In the following table, 11 crystals that contain oxygen are compared by their density, band gap and mean nearest-neighbour distance, each value calculated with PBE+D3(BJ) in GPAW 26.7.0.

<table>
<tr><th>crystal</th><th>structure</th><th>density (g/cm³)</th><th>band gap (eV)</th><th>mean nearest-neighbour distance (Å)</th></tr>
<tr><td>AuBiO2</td><td>P4mm</td><td>11.75</td><td>0.0</td><td>2.30</td></tr>
<tr><td>LuBiO3</td><td>P3m1</td><td>10.14</td><td>2.0</td><td>2.30</td></tr>
<tr><td>AlBiO3</td><td>R3m</td><td>8.36</td><td>2.6</td><td>1.95</td></tr>
<tr><td>CdO</td><td>rock salt</td><td>8.11</td><td>0.0</td><td>2.36</td></tr>
<tr><td>NaBiO2</td><td>P4mm</td><td>7.22</td><td>1.0</td><td>2.25</td></tr>
<tr><td>Ta2W2O11</td><td>R-3m</td><td>6.34</td><td>2.8</td><td>1.82</td></tr>
<tr><td>NbSeO</td><td>P6_3mc</td><td>6.30</td><td>0.0</td><td>2.26</td></tr>
<tr><td>InCuO2</td><td>R-3m</td><td>6.29</td><td>0.4</td><td>1.94</td></tr>
<tr><td>As2Se2O</td><td>P4/nmm</td><td>5.81</td><td>0.0</td><td>2.35</td></tr>
<tr><td>Ta2WMoO11</td><td>R3m</td><td>5.75</td><td>2.7</td><td>1.81</td></tr>
<tr><td>TaVWMoO11</td><td>R3m</td><td>5.10</td><td>1.3</td><td>1.78</td></tr>
</table>

A mean band gap of 2.3 eV is found for the 3 crystals that contain tantalum, compared with 0.8 eV for the others. Where the band gap is larger, the mean nearest-neighbour distance is mostly smaller.

An exception to the tendency is found in LuBiO3 and InCuO2, where the band gap is larger for LuBiO3 (2.0 eV versus 0.4 eV) while the mean nearest-neighbour distance of LuBiO3 is larger (2.30 Å versus 1.94 Å). Another counterexample is provided by AlBiO3 and TaVWMoO11. With 2.6 eV, AlBiO3 has a larger band gap than TaVWMoO11, which has 1.3 eV, but the mean nearest-neighbour distance of AlBiO3, 1.95 Å, is larger than that of TaVWMoO11, 1.78 Å.